The Fermi velocity and lattice parameter a of crystals with the rock-salt structure

For 9 crystals with the rock-salt structure, the Fermi velocity and lattice parameter a were calculated with OFR2, using VASP 6.6.1, and are collected in the table below.

\begin{tabular}{lrr}
\hline
crystal & mean Fermi velocity (×10⁵ m/s) & a (Å) \\
\hline
BiTe & 11.7 & 6.399 \\
GaSb & 11.3 & 5.687 \\
TaN & 9.8 & 4.394 \\
GaAs & 9.2 & 5.295 \\
GaP & 8.1 & 5.101 \\
BeTe & 6.5 & 5.337 \\
HgSe & 6.2 & 5.694 \\
HgS & 5.3 & 5.490 \\
CdSe & 3.6 & 5.641 \\
\hline
\end{tabular}

Of the crystals in the table, BiTe has the largest lattice parameter a (6.399 Å) and TaN has the smallest lattice parameter a (4.394 Å). No clear connection between the lattice parameter a and the Fermi velocity can be read from this table.

Consider GaP 5.101 Å, GaAs 5.295 Å, GaSb 5.687 Å. Replacing one element with the next one down its group raises the lattice parameter a at every step. Compare GaSb and CdSe. With a lattice parameter a of 5.687 Å and 5.641 Å, they are almost alike in this respect, yet the Fermi velocity is 11.3 ×10⁵ m/s for GaSb and 3.6 ×10⁵ m/s for CdSe.